Change in volume per atom, density of states near the Fermi level and distance to the site's neighbours of bromine-doped crystals

For 10 bromine-doped crystals, the table reports the change in volume per atom, density of states near the Fermi level and distance to the site's neighbours. These are calculated values: the unnamed code was used with r2SCAN throughout.

| crystal | crystal structure | defect | change in volume (%) | DOS within 0.4 eV of the Fermi level (states/eV per atom) | mean distance to neighbours (Å) |
|---|---|---|---|---|---|
| LaNiO3 | R-3c | Br-doped, cell of 40 atoms | 4.987 | 0.1 | 2.2302 |
| CuAsS | Pnma | Br-doped, cell of 24 atoms | 2.923 | 0.2 | 2.6337 |
| Cu2GeS3 | Imm2 | Br-doped, cell of 30 atoms | 2.802 | 0.2 | 2.7092 |
| VO2 | P4_2/mnm | Br-doped, cell of 24 atoms | 12.641 | 0.2 | 2.4968 |
| Cu3AsS4 | I-42m | Br-doped, cell of 32 atoms | 2.144 | 0.3 | 2.6242 |
| PdTe | NiAs type | Br-doped, cell of 32 atoms | -0.041 | 0.5 | 2.9198 |
| RuO2 | P4_2/mnm | Br-doped, cell of 24 atoms | 5.702 | 0.6 | 2.2949 |
| Ti3Se4 | P6_3/m | Br-doped, cell of 28 atoms | 0.359 | 0.6 | 2.7025 |
| Ni3Se4 | C2/m | Br-doped, cell of 28 atoms | 1.194 | 0.6 | 2.5820 |
| Ti5Se4 | I4/m | Br-doped, cell of 27 atoms | -0.061 | 0.7 | 2.6774 |

Of all crystals in the table, Br-doped VO2 has the largest change in volume per atom (12.641 %) and Br-doped Ti5Se4 the smallest (-0.061 %). There is a tendency, with some exceptions, for the change in volume per atom to be smaller in crystals where the distance to the site's neighbours is larger. Br-doped CuAsS and Br-doped Ni3Se4 go against this tendency. The distance to the site's neighbours of Br-doped CuAsS (2.6337 Å) is larger than that of Br-doped Ni3Se4 (2.5820 Å), yet its change in volume per atom (2.923 %) is larger than the change in volume per atom of Br-doped Ni3Se4 (1.194 %). The 3 crystals that contain oxygen have a mean change in volume per atom of 7.777 %, and the others one of 1.331 %.